### Comparing crystals of the Cu3Au type by density of states near the Fermi level, mean nearest-neighbour distance and Fermi velocity

The table below lists the density of states near the Fermi level, mean nearest-neighbour distance and Fermi velocity of 6 crystals of the Cu3Au type, all calculated with WC in SIESTA 5.4.2.

| crystal | DOS within 0.2 eV of the Fermi level (states/eV per atom) | mean nearest-neighbour distance (Å) | mean Fermi velocity (×10⁵ m/s) |
|---|---|---|---|
| LaPd3 | 0.2 | 2.949 | 7.5 |
| Ag3Bi | 0.3 | 3.047 | 11.0 |
| Al3Ag | 0.3 | 2.864 | 13.0 |
| YPd3 | 0.5 | 2.874 | 4.4 |
| AgW3 | 0.5 | 2.816 | 6.3 |
| ScPd3 | 0.7 | 2.791 | 3.7 |

On the whole, the density of states near the Fermi level and the mean nearest-neighbour distance move in opposite directions: a higher density of states near the Fermi level tends to come with a smaller mean nearest-neighbour distance. Ag3Bi and LaPd3 do not follow this. The density of states near the Fermi level of Ag3Bi is higher (0.3 states/eV per atom versus 0.2 states/eV per atom), but its mean nearest-neighbour distance of 3.047 Å is larger than the 2.949 Å of LaPd3.